## Work function, density of states near the Fermi level and surface energy of films that contain gold, calculated values

Using PBE in CP2K, we calculated the work function, density of states near the Fermi level and surface energy of 9 films that contain gold, which the table below summarizes.

| crystal | crystal structure | film | work function (eV) | DOS within 0.2 eV of the Fermi level (states/eV per atom) | surface energy (J/m²) |
|---|---|---|---|---|---|
| Zr2Au(100) | I4/mmm | 8.3 Å | 3.46 | 1.03 | 1.735 |
| AuPd(11-20) | R-3m | 4.3 Å | 5.01 | 1.15 | 1.344 |
| YAuPb(110) | half-Heusler | 11.9 Å | 3.94 | 0.45 | 1.039 |
| LiAuSn(11-20) | P6_3/mmc | 9.5 Å | 4.40 | 0.49 | 0.643 |
| CoAuAs2(10-10) | P-3m1 | 10.0 Å | 4.75 | 0.66 | 0.544 |
| ZnAuGe2(100) | Pmn2_1 | 4.0 Å | 4.20 | 0.47 | 0.516 |
| GaAuAsP(11-20) | R3m | 3.9 Å | 5.23 | 0.42 | 0.464 |
| Au9HgSn2(100) | C2 | 13.2 Å | 4.65 | 0.30 | 0.463 |
| In4Au(110) | Ccce | 11.4 Å | 4.03 | 0.39 | 0.443 |

Of the crystals in the table, Zr2Au(100) has the highest surface energy (1.735 J/m²) and In4Au(110) the lowest surface energy (0.443 J/m²). Crystals with a higher surface energy tend to have a higher density of states near the Fermi level as well. The trend does not hold for YAuPb(110) and CoAuAs2(10-10). Although the surface energy of YAuPb(110) is higher (1.039 J/m² compared with 0.544 J/m²), its density of states near the Fermi level is lower, at 0.45 states/eV per atom against 0.66 states/eV per atom.